### Calculated change in volume per atom and distance to the site's neighbours for boron-doped crystals that contain nitrogen

The table lists change in volume per atom and distance to the site's neighbours for 9 boron-doped crystals that contain nitrogen. All values were calculated with GFN1-xTB in tblite.

| crystal | crystal structure | defect | change in volume (%) | mean distance to neighbours (Å) |
|---|---|---|---|---|
| V2CN | P4/mmm | B-doped, cell of 32 atoms | 0.212 | 2.079 |
| V3CN2 | P-3m1 | B-doped, cell of 24 atoms | 0.287 | 2.094 |
| TiN | I4/mmm | B-doped, −1% biaxial strain in the (001) plane, cell of 32 atoms | 0.905 | 2.118 |
| Ti4CN3 | P4/mmm | B-doped, cell of 32 atoms | 1.149 | 2.142 |
| Ti6CN5 | C2/m | B-doped, cell of 24 atoms | 1.657 | 2.144 |
| Ti2CN | P4/mmm | B-doped, cell of 32 atoms | 0.712 | 2.150 |
| Ti4C3N | R-3m | B-doped, cell of 32 atoms | 1.050 | 2.165 |
| Ti2N | I4_1/amd | B-doped, cell of 30 atoms | 1.153 | 2.166 |
| Ti8CN3 | P-4m2 | B-doped, cell of 24 atoms | 1.425 | 2.171 |

A larger distance to the site's neighbours mostly goes with a larger change in volume per atom in this table. Compare B-doped Ti2CN with B-doped Ti4CN3. B-doped Ti2CN has the larger distance to the site's neighbours (2.150 Å against 2.142 Å), but its change in volume per atom is smaller (0.712 % against 1.149 %).